# Calculated electron affinity and minimum direct gap for single layers

The table lists electron affinity and minimum direct gap for 10 single layers, calculated with HSEsol in VASP 6.6.1. Geometries come from an earlier relaxation with rev-vdW-DF2.

| crystal | electron affinity (eV) | minimum direct gap (eV) |
|---|---|---|
| PbSe | 3.142 | 1.77 |
| WTe2 | 3.501 | 1.60 |
| Si3H | 3.560 | 2.10 |
| MoTe2 | 3.645 | 1.65 |
| P | 4.005 | 2.96 |
| BAs | 4.080 | 1.18 |
| BP | 4.096 | 1.34 |
| GeSnSb4Te8 | 4.246 | 0.99 |
| GeBi2Te4 | 4.246 | 1.41 |
| TlAuI4 | 5.263 | 1.38 |

- The minimum direct gap is largest for P and smallest for GeSnSb4Te8, at 2.96 eV and 0.99 eV.
- Crystals with a larger electron affinity mostly have a smaller minimum direct gap.
- P and WTe2 run against this: P has the larger electron affinity (4.005 eV against 3.501 eV), yet its minimum direct gap is larger, 2.96 eV against 1.60 eV.
- P and BAs have nearly the same electron affinity (4.005 eV and 4.080 eV), but their minimum direct gap differs clearly: 2.96 eV against 1.18 eV.